## Films that contain tungsten: work function and density of states near the Fermi level

Using PBE as implemented in GPAW 26.7.0, we obtain the work function and density of states near the Fermi level of 9 films that contain tungsten, shown in the table. The structures come from a prior relaxation with PBEsol.

```
crystal        crystal structure                     film  work function (eV)  DOS within 0.2 eV of the Fermi level (states/eV per atom)
HfWC(11-20)                 P3m1                    7.7 Å               3.493                                                        0.7
TaWN2(11-20)                P3m1                    7.6 Å               3.719                                                        0.4
Ti2WSi6(100)                C2/m                    8.1 Å               4.160                                                        0.5
WMoSi4(100)                 Cmmm                    9.1 Å               4.272                                                        0.5
W2MoSi6(001)                Fmmm                   20.4 Å               4.274                                                        0.3
TiWMoSi6(001)                  –  10 Å, Ti at the surface               4.345                                                        0.6
NbWMo(11-20)                P3m1                   11.2 Å               4.487                                                        0.7
Nb2WMo(010)                 Cmmm                    4.5 Å               4.502                                                        1.1
WSi2(001)                 I4/mmm                   15.7 Å               4.509                                                        0.4
```

The highest density of states near the Fermi level belongs to Nb2WMo(010), with 1.1 states/eV per atom. At the other end, the density of states near the Fermi level of W2MoSi6(001) is lowest, with 0.3 states/eV per atom. No consistent trend links the work function to the density of states near the Fermi level among the crystals listed. Close agreement in work function, 4.502 eV for Nb2WMo(010) and 4.509 eV for WSi2(001), comes with a clear difference in density of states near the Fermi level, 1.1 states/eV per atom and 0.4 states/eV per atom.